Computed mean nearest-neighbour distance and work function for films with (100) faces that contain oxygen

The table below collects the mean nearest-neighbour distance and work function for 11 films with (100) faces that contain oxygen, computed with PBEsol in the unnamed code.

| crystal | crystal structure | film | mean nearest-neighbour distance (Å) | work function (eV) |
|---|---|---|---|---|
| Ca4As2O(100) | I4/mmm | 11.2 Å | 2.54 | 2.9 |
| VWO4(100) | Cmmm | 9.9 Å | 1.88 | 4.5 |
| Sr2FeCuSO3(100) | P4/nmm | 9.6 Å | 2.14 | 3.4 |
| NiAsO4(100) | I4_1md | 9.3 Å | 1.82 | 7.1 |
| Li4VNiO4F2(100) | – | 9 Å, Ni at the surface | 1.82 | 3.8 |
| V2SO3(100) | – | 9 Å, S at the surface | 1.90 | 5.8 |
| Co3Pd2PtO6(100) | C2/m | 14.7 Å | 1.90 | 4.9 |
| Sr2CoCu2S2O2(100) | I4/mmm | 5.7 Å | 2.19 | 3.6 |
| Ag2GeO3(100) | Pmmn | 4.6 Å | 1.88 | 5.3 |
| LaTiO3(100) | Pnma | 11.2 Å | 2.04 | 2.7 |
| TaMoO4(100) | Cmmm | 10.4 Å | 1.96 | 4.2 |

- Nothing in the table has a work function above that of NiAsO4(100), 7.1 eV, or below that of LaTiO3(100), 2.7 eV.
- Broadly, crystals with a larger mean nearest-neighbour distance have a smaller work function, though not every pair follows this.
- Not every pair fits. With 1.90 Å, V2SO3(100) has a larger mean nearest-neighbour distance than Li4VNiO4F2(100) (1.82 Å), and still its work function of 5.8 eV is larger than that of Li4VNiO4F2(100), 3.8 eV.